The table lists the distance to the site's neighbours, change in volume per atom and maximum gap near the Fermi level of 9 point defects in crystals that contain zinc. All values were calculated with LDA in CP2K.

| crystal | crystal structure | defect | mean distance to neighbours (Å) | change in volume (%) | max. gap near the Fermi level (eV) |
|---|---|---|---|---|---|
| ZnTe | wurtzite | Sn-doped, cell of 36 atoms | 2.9684 | 2.673 | 0.550 |
| ZnPbS2 | R-3m | Bi-doped, −4.5% biaxial strain in the (0001) plane, cell of 32 atoms | 2.5896 | -0.580 | 0.555 |
| Zn2TeSe | R3m | I-doped, cell of 28 atoms | 2.8150 | 3.221 | 0.571 |
| Zn5CdTeSe5 | Cm | 20% Cu | 2.3781 | -2.062 | 0.759 |
| Zn3CdTe2Se2 | Cmm2 | Sb-doped, cell of 32 atoms | 2.8756 | 0.650 | 0.977 |
| ZnGeP2 | I-42d | Cd-doped, cell of 40 atoms | 2.4772 | 1.216 | 1.111 |
| CdZnS2 | P3m1 | Te-doped, cell of 36 atoms | 2.6204 | 2.117 | 1.186 |
| ZnO | zinc blende | 6.25% Pb | 2.2793 | 3.473 | 1.259 |
| ZnAl4CdO8 | F-43m | 25% Ge | 2.0484 | 5.090 | 1.979 |

Sn-doped ZnTe has the largest distance to the site's neighbours, with 2.9684 Å. ZnAl4CdO8 with 25% Ge has the smallest, with 2.0484 Å. The distance to the site's neighbours and the maximum gap near the Fermi level tend to move in opposite directions. There may be exceptions.

Not every pair follows the trend. For Sb-doped Zn3CdTe2Se2, the distance to the site's neighbours is 2.8756 Å and the maximum gap near the Fermi level is 0.977 eV. For Bi-doped ZnPbS2, they are 2.5896 Å and 0.555 eV. So Sb-doped Zn3CdTe2Se2 has the larger distance to the site's neighbours but the larger maximum gap near the Fermi level. Te-doped CdZnS2 and Zn5CdTeSe5 with 20% Cu are another exception. Te-doped CdZnS2 has the larger distance to the site's neighbours, with 2.6204 Å against 2.3781 Å. Yet its maximum gap near the Fermi level of 1.186 eV is larger than that of Zn5CdTeSe5 with 20% Cu, which is 0.759 eV.